**Results for crystals of space group Cmm2: density and volume per atom**

We calculated the density and volume per atom of 17 crystals of space group Cmm2 with PBE. The runs were done in the unnamed plane-wave code. The table below collects the results.

| crystal | density (g/cm³) | volume per atom (Å³) |
|---|---|---|
| Be2SbP3 | 2.4 | 26.7 |
| Mg3Sn2N2 | 3.1 | 25.8 |
| As | 4.9 | 25.4 |
| PtSe2 | 7.9 | 24.8 |
| GaIn3Sb2N2 | 6.2 | 22.9 |
| Bi2Te2O3 | 8.0 | 21.5 |
| Si | 2.3 | 20.5 |
| Ga2Ge2O3 | 5.4 | 14.7 |
| NiPt3Si4 | 11.1 | 14.1 |
| Mg2Si3N3 | 2.6 | 14.0 |
| BAs | 5.1 | 13.9 |
| ZrH6 | 1.7 | 13.4 |
| SnO2 | 6.6 | 12.6 |
| Na2H5 | 1.0 | 12.0 |
| Hf6Al2O15 | 8.5 | 11.7 |
| SiC | 3.2 | 10.5 |
| C | 3.5 | 5.7 |

The volume per atom spans from 5.7 Å³ for C to 26.7 Å³ for Be2SbP3. We find no clear trend between the volume per atom and the density. The relation used is simple. Density equals the mean atomic mass divided by the volume per atom. In units of u and Å³, the result times 1.6605 is in g/cm³. Consider NiPt3Si4 and Mg2Si3N3. Their volumes per atom are close (14.1 Å³ and 14.0 Å³). Their densities are clearly different (11.1 g/cm³ and 2.6 g/cm³).